# Exercise: comparing maximum atomic spin moment, density of states near the Fermi level and distance to the site's neighbours across point defects in crystals that contain boron

Here are 7 point defects in crystals that contain boron together with their maximum atomic spin moment, density of states near the Fermi level and distance to the site's neighbours. These values are calculated, not measured: the method is PBEsol, and the program is VASP.

| crystal | crystal structure | defect | max. spin moment of an atom (μB) | DOS within 0.4 eV of the Fermi level (states/eV per atom) | mean distance to neighbours (Å) |
|---|---|---|---|---|---|
| FeNiB2 | Amm2 | Co-doped, cell of 24 atoms | 0.79 | 0.5 | 2.09 |
| MnB2 | P6/mmm | Cl-doped, cell of 24 atoms | 2.55 | 0.4 | 2.31 |
| Mn2AlB2 | Cmmm | 25% Mo | 0.57 | 0.6 | 2.22 |
| Co23B6 | Fm-3m | Fe-doped, cell of 29 atoms | 2.74 | 1.1 | 2.33 |
| FeCoB2 | Amm2 | Cr-doped, cell of 24 atoms | 0.89 | 0.8 | 2.14 |
| TiCrB4 | P6/mmm | Hf-doped, cell of 24 atoms | 1.17 | 0.5 | 2.39 |
| EuB6 | Pm-3m | Sr-doped, cell of 28 atoms | 6.48 | 0.8 | 3.04 |

Of all the crystals listed, Sr-doped EuB6 has the largest distance to the site's neighbours, 3.04 Å, while Co-doped FeNiB2 has the smallest, 2.09 Å. Now compare distance to the site's neighbours with maximum atomic spin moment. On the whole, the crystals with a larger distance to the site's neighbours are also the ones whose maximum atomic spin moment is larger. Compare Mn2AlB2 with 25% Mo and Co-doped FeNiB2. Mn2AlB2 with 25% Mo has the larger distance to the site's neighbours, 2.22 Å against 2.09 Å. But its maximum atomic spin moment, 0.57 μB, is smaller than the 0.79 μB of Co-doped FeNiB2.